We used the chgnet package with CHGNet 0.3.0 to calculate the volume per atom and Young's modulus of 9 crystals of 5 elements. The table shows the values.

```json
[
  {"crystal": "Ba2Fe2H2Se2O", "structure": "I4/mmm", "volume per atom (Å³)": 19.37, "Young's modulus (GPa)": 48.1},
  {"crystal": "Ca2Fe2BrClO4", "structure": "Cm", "volume per atom (Å³)": 17.45, "Young's modulus (GPa)": 49.5},
  {"crystal": "Li4MnFe3As4O16", "structure": "Pm", "volume per atom (Å³)": 11.80, "Young's modulus (GPa)": 59.3},
  {"crystal": "ZrHfNbMoO8", "structure": "P2", "volume per atom (Å³)": 14.21, "Young's modulus (GPa)": 66.3},
  {"crystal": "GaInCu2W4O16", "structure": "C2", "volume per atom (Å³)": 11.82, "Young's modulus (GPa)": 91.3},
  {"crystal": "NaTiAgWO6", "structure": "R3", "volume per atom (Å³)": 11.90, "Young's modulus (GPa)": 95.4},
  {"crystal": "LaScFeBiO6", "structure": "R3", "volume per atom (Å³)": 13.27, "Young's modulus (GPa)": 117.5},
  {"crystal": "TiZn2Ni2SiO8", "structure": "Imm2", "volume per atom (Å³)": 10.42, "Young's modulus (GPa)": 126.5},
  {"crystal": "TiZn3NiSiO8", "structure": "R3m", "volume per atom (Å³)": 10.53, "Young's modulus (GPa)": 132.9}
]
```

TiZn3NiSiO8 has the highest Young's modulus, at 132.9 GPa, and Ba2Fe2H2Se2O the lowest, at 48.1 GPa. Where the volume per atom is larger, the Young's modulus is usually lower.

For LaScFeBiO6 and Li4MnFe3As4O16 the order is not as expected. LaScFeBiO6 has a larger volume per atom (13.27 Å³ against 11.80 Å³) and a higher Young's modulus (117.5 GPa against 59.3 GPa). The mean Young's modulus is 118.3 GPa over the 3 crystals that contain titanium and 72.0 GPa over the remaining ones.